**Films that contain mercury: electron affinity and ionisation energy**

The table below lists the electron affinity and ionisation energy of 7 films that contain mercury, all calculated with LDA in GPAW. The atomic positions and cells were relaxed with r2SCAN first, and the calculations here were run on those structures.

| crystal | crystal structure | film | electron affinity (eV) | ionisation energy (eV) |
|---|---|---|---|---|
| CdHgS2(100) | Pca2_1 | 7.2 Å | 4.850 | 6.110 |
| BeCdHgSe3(11-20) | P3m1 | 8.1 Å | 4.603 | 5.869 |
| CdHg4S5(100) | Imm2 | 4.2 Å | 4.418 | 5.825 |
| HgSe(110) | zinc blende | 17.4 Å | 5.383 | 5.479 |
| Cd2HgTe2Se(11-20) | P3m1 | 6.8 Å | 4.428 | 5.459 |
| Hg2TeS(11-20) | R3m | 8.8 Å | 4.728 | 5.431 |
| HgTe(110) | zinc blende | 9.2 Å | 4.496 | 5.178 |

There's no clear trend linking the electron affinity to the ionisation energy among these crystals. The 4 crystals that contain cadmium have a mean electron affinity of 4.575 eV. The rest come to 4.869 eV.